### Density, volume per atom and band gap for a set of crystals of space group C222

I ran GFN1-xTB calculations in tblite for 8 crystals of space group C222, and the table below gives the density, volume per atom and band gap that came out of them. The mean atomic mass is listed only for reference, since it follows from the formula rather than from the calculations.

| crystal | density (g/cm³) | volume per atom (Å³) | mean atomic mass (u) | band gap (eV) |
|---|---|---|---|---|
| Si8GeSnC10 | 3.9 | 11.5 | 26.8 | 1.953 |
| Zr3HfS8 | 4.1 | 24.2 | 59.1 | 0.984 |
| Zr2HfTiS8 | 4.0 | 23.2 | 55.4 | 0.579 |
| ZrTi3S8 | 3.3 | 20.5 | 40.9 | 0.432 |
| ZrTi3Se8 | 5.2 | 22.9 | 72.2 | 0.000 |
| ZrHfTi2Se8 | 5.7 | 24.0 | 83.1 | 0.000 |
| Si11Sn | 3.4 | 17.2 | 35.6 | 0.000 |
| Zr2HfNbS8 | 4.4 | 22.3 | 59.2 | 0.000 |

No crystal in the table has a volume per atom above that of Zr3HfS8, which is 24.2 Å³, or below that of Si8GeSnC10, which is 11.5 Å³. The mean atomic mass and the volume per atom broadly go together here, so that a higher mean atomic mass usually comes with a larger volume per atom. An example that does not follow the pattern is ZrTi3Se8, whose mean atomic mass of 72.2 u exceeds the 59.1 u of Zr3HfS8, while the volume per atom of ZrTi3Se8 (22.9 Å³) is smaller than that of Zr3HfS8 (24.2 Å³).